This table covers 11 films with (001) faces. For each it gives mean nearest-neighbour distance and surface energy, as calculated with MACE-MPA-0 using MACE.

```
crystal	crystal structure	film	mean nearest-neighbour distance (Å)	surface energy (J/m²)
CoTe2(001)	Pnnm	7.8 Å	2.454	0.6
PdSi(001)	P2_13	4.8 Å	2.467	0.7
TaAlO4(001)	C2/m	6.2 Å	1.874	0.7
CuAg(001)	C2/m	12.9 Å	2.616	0.9
PdPtSi2(001)	P2_1/m	12.1 Å	2.432	1.4
VO2(001)	P4_2/mnm	7.0 Å	1.859	1.4
TaNO(001)	P2_1/c	10.3 Å	1.975	1.4
TiCu(001)	P4/nmm	11.7 Å	2.602	2.2
ZrSi(001)	Pnma	5.3 Å	2.550	2.2
Co(001)	fcc	14.1 Å	2.450	2.6
NbB(001)	Cmcm	7.9 Å	2.064	2.9
```

The surface energy is highest for NbB(001) (2.9 J/m²) and lowest for CoTe2(001) (0.6 J/m²). No clear link between surface energy and mean nearest-neighbour distance appears in these data.